The table below lists electron affinity, minimum direct gap and ionisation energy for 8 films that contain sulfur, all calculated with LDA in CP2K. The crystal structures had been relaxed beforehand, using PBE.

```
crystal          crystal structure    film  electron affinity (eV)  minimum direct gap (eV)  ionisation energy (eV)
Na2SO4(001)                   Fddd   9.4 Å                    2.71                     4.38                    7.09
Zn4TeSeS2(010)                  Cm  10.1 Å                    3.97                     1.77                    5.75
Na2S(010)                     Pnma   6.5 Å                    2.70                     1.54                    4.24
ZnCd3Se2S2(010)                 Cm   8.4 Å                    4.50                     1.46                    5.96
Ge5Te3SeS(010)                  Cm   4.1 Å                    4.15                     1.02                    5.06
Ge5Te4S(010)                    Cm   8.3 Å                    4.20                     0.91                    5.04
TiSnS4(110)                   Imma   5.1 Å                    5.43                     0.70                    6.10
MgPbSeS(11-20)                 R3m   6.1 Å                    4.15                     0.62                    4.77
```

At one end of the minimum direct gap range we find Na2SO4(001) with 4.38 eV, and at the other end MgPbSeS(11-20) with 0.62 eV. As a rule, crystals with a larger minimum direct gap here have a smaller electron affinity, though not every pair follows it. The tendency does not hold for ZnCd3Se2S2(010) compared with MgPbSeS(11-20). Although the minimum direct gap of ZnCd3Se2S2(010) is larger, at 1.46 eV against 0.62 eV, its electron affinity of 4.50 eV is larger than the 4.15 eV of MgPbSeS(11-20).